**A look at films with (001) faces through their density of states near the Fermi level and work function**

The table below lists the density of states near the Fermi level and work function of 12 films with (001) faces, all calculated with rSCAN in GPAW 26.7.0. These calculations start from structures that had already been relaxed, using PBEsol rather than the method applied here.

```
crystal        crystal structure                     film  DOS within 0.2 eV of the Fermi level (states/eV per atom)  work function (eV)
K(001)                         –    8 Å, K at the surface                                                      0.888                2.24
BaSi(001)                   Cmcm                   10.2 Å                                                      0.643                2.55
YSc2(001)                      –   8 Å, Sc at the surface                                                      2.465                2.89
Li9Al4(001)                  P-1                   15.4 Å                                                      0.237                2.97
TiRuGe(001)                    –  12 Å, Ti at the surface                                                      0.418                3.99
CaBi2(001)                  Cmcm                    6.8 Å                                                      0.891                4.07
TiSi2(001)                  Cmcm                    7.1 Å                                                      0.424                4.56
InAs(001)              rock salt                   11.3 Å                                                      0.468                4.71
W3Si4Ge2(001)               C2/m                    4.5 Å                                                      0.423                4.91
Au(001)                      fcc                   10.2 Å                                                      0.247                5.08
Ni(001)                      fcc                   10.4 Å                                                      1.228                5.09
Pd(001)                      fcc                   15.5 Å                                                      2.015                5.18
```

Knowing the density of states near the Fermi level of a crystal here tells us little about its work function. Although K(001) and CaBi2(001) share almost the same density of states near the Fermi level, 0.888 states/eV per atom and 0.891 states/eV per atom, the work function of K(001) is 2.24 eV and that of CaBi2(001) is 4.07 eV.